### Calculated lattice parameter a and lattice parameter b of crystals of space group P2_1/m that contain germanium

The table lists the lattice parameter a and lattice parameter b of 10 crystals of space group P2_1/m that contain germanium, calculated with CHGNet 0.3.0 in the chgnet package.

| crystal | a (Å) | b (Å) |
|---|---|---|
| Ni2SiGe | 5.1524 | 3.5380 |
| HfTiSiGe | 5.2257 | 3.7462 |
| NiPdGe2 | 5.4243 | 3.6677 |
| PtIrSiGe | 5.4742 | 3.7482 |
| SiGe | 5.6006 | 3.9149 |
| PdPtSiGe | 5.6346 | 3.7180 |
| Pd4SiGe3 | 5.7385 | 3.5130 |
| Si3Ge | 6.4626 | 3.8820 |
| SiGe3 | 6.6441 | 3.9336 |
| Si2GeN4 | 7.7828 | 2.9965 |

Values of lattice parameter a range from 5.1524 Å for Ni2SiGe to 7.7828 Å for Si2GeN4. No clear trend connects lattice parameter b with lattice parameter a in this set.

These results do not establish that every crystal listed can be made. Some exist only as computed structures.